The following table holds calculated values. It gives the maximum gap near the Fermi level and maximum atomic spin moment for 9 point defects in crystals that contain oxygen. The calculations used PBEsol+D3(BJ) in GPAW 26.7.0. All structures had already been relaxed with PBEsol. This is a different method from the one used for the values.

```
crystal   crystal structure                                                              defect  max. gap near the Fermi level (eV)  max. spin moment of an atom (μB)
Si2GeO6                  C2                                          Ga-doped, cell of 36 atoms                                4.50                              0.09
SiGe3O8                  C2                                           B-doped, cell of 48 atoms                                3.35                              0.18
CdSeO3                 Pnma                                                              25% Sb                                2.02                              0.21
SiGeN2O                P2_1                                                             16.7% F                                1.83                              0.22
SiO2                 Pna2_1                                    H interstitial, cell of 25 atoms                                3.52                              0.25
LiAlO2                 R-3m  Pb-doped, +1% biaxial strain in the (0001) plane, cell of 52 atoms                                3.08                              0.25
ZnSnO3                 C2/m                                                             8.33% N                                0.27                              0.29
InGaZnO4                R3m                                        In vacancy, cell of 27 atoms                                1.36                              0.31
SnSiO4               C222_1                                                             12.5% P                                1.07                              0.31
```

Consider the 3 crystals that contain germanium. Their maximum atomic spin moment has a mean of 0.16 μB. The other crystals have a mean maximum atomic spin moment of 0.27 μB. In most cases, the crystal with the larger maximum gap near the Fermi level has the smaller maximum atomic spin moment. Compare the H interstitial in SiO2 with CdSeO3 with 25% Sb. The maximum gap near the Fermi level is larger for the H interstitial in SiO2 (3.52 eV against 2.02 eV). The maximum atomic spin moment is larger for the H interstitial in SiO2 (0.25 μB against 0.21 μB). This runs against the tendency.